Using CP2K 2026.2 with LDA, we calculated the density of states near the Fermi level and formation energy of 10 crystals of three elements. The table summarises these values.

```
crystal            DOS within 0.2 eV of the Fermi level (states/eV per atom)  formation energy (eV/atom)
AlSb2As3 (I-4m2)                                                        0.30                        0.12
Ti4C3N (Pm-3m)                                                          0.22                       −1.31
TiMoSi4 (F222)                                                          0.34                       −0.56
Zn2SeS (Amm2)                                                           0.18                       −0.44
GaSbTe3 (R3m)                                                           0.33                       −0.14
Fe2TeSe (P4mm)                                                          0.76                       −0.09
Si3GeSn (R3m)                                                           0.06                        0.10
Zn2SeS (P4/nmm)                                                         0.26                       −0.53
ZnGeTe2 (R-3m)                                                          0.31                       −0.12
TiCo2Bi (Heusler)                                                       1.37                        0.11
```

Knowing the density of states near the Fermi level of a crystal here tells us little about its formation energy. The highest formation energy in the table belongs to AlSb2As3 (0.12 eV/atom). The lowest formation energy belongs to Ti4C3N (−1.31 eV/atom).